SevenNet 0.13.0 calculations at the SevenNet-0 level gave the bulk modulus, mean nearest-neighbour distance and shear modulus of the 13 crystals that contain scandium listed here.

| crystal | structure | bulk modulus (GPa) | mean nearest-neighbour distance (Å) | shear modulus (GPa) |
|---|---|---|---|---|
| ScAg | CsCl type | 76 | 2.98 | 13.3 |
| ScGeSbTe4 | Cmme | 39 | 2.96 | 20.2 |
| ScPt | CsCl type | 132 | 2.86 | 8.4 |
| ScHfCo4 | F-43m | 153 | 2.56 | 42.9 |
| ScInN2 | Pmmn | 165 | 2.27 | 80.4 |
| Ba2ScTaO6 | Amm2 | 115 | 2.17 | 69.4 |
| Sc2Al3In2N7 | R3m | 183 | 2.17 | 81.9 |
| ScIn3O6 | R-3 | 156 | 2.13 | 56.3 |
| Sc5InO9 | Cm | 132 | 2.09 | 55.7 |
| NaSc2CuO4 | C2/m | 76 | 1.99 | 34.2 |
| YScNb2O8 | P2 | 128 | 1.98 | 40.1 |
| ScInSi2O7 | C2/m | 150 | 1.73 | 61.3 |
| ScHO2 | Pnma | 95 | 1.46 | 53.5 |

The shear modulus is highest for Sc2Al3In2N7 (81.9 GPa) and lowest for ScPt (8.4 GPa). Where the shear modulus is higher, the bulk modulus is mostly higher as well. One exception: Ba2ScTaO6 has a higher shear modulus than ScHfCo4 (69.4 GPa against 42.9 GPa), while its bulk modulus is lower (115 GPa against 153 GPa). The shear modulus averages 67.1 GPa over the 5 crystals that contain indium and 35.2 GPa over all others.